# Maximum zone-centre phonon frequency without LO shift and mean nearest-neighbour distance for a set of crystals of three elements

This table holds 8 crystals of three elements. For each one it gives the maximum zone-centre phonon frequency without LO shift and mean nearest-neighbour distance, as calculated with SevenNet-l3i5+D3(BJ) in SevenNet 0.13.0.

| crystal | structure | max. phonon at Γ, no LO shift (cm⁻¹) | mean nearest-neighbour distance (Å) |
|---|---|---|---|
| Ga2SiO5 | Pnnm | 1019.3 | 1.740 |
| Nb2Mo2O11 | R-3m | 983.5 | 1.831 |
| NaLi7O4 | Cm | 646.3 | 1.941 |
| GdScF6 | P-3m1 | 584.4 | 2.183 |
| PtSnS4 | P2/m | 315.8 | 2.441 |
| Ga6TeSe5 | Cm | 277.2 | 2.475 |
| HgCdSe2 | P-4m2 | 182.1 | 2.661 |
| HfSn4Se10 | P-3m1 | 225.8 | 2.715 |

Ga2SiO5 has the highest maximum zone-centre phonon frequency without LO shift in the table, 1019.3 cm⁻¹. HgCdSe2 has the lowest, 182.1 cm⁻¹. The mean nearest-neighbour distance and the maximum zone-centre phonon frequency without LO shift tend to move in opposite ways. A larger mean nearest-neighbour distance usually comes with a lower maximum zone-centre phonon frequency without LO shift. Compare HfSn4Se10 and HgCdSe2: mean nearest-neighbour distance 2.715 Å and 2.661 Å, maximum zone-centre phonon frequency without LO shift 225.8 cm⁻¹ and 182.1 cm⁻¹. Here the crystal with the larger mean nearest-neighbour distance has the higher maximum zone-centre phonon frequency without LO shift, against the trend.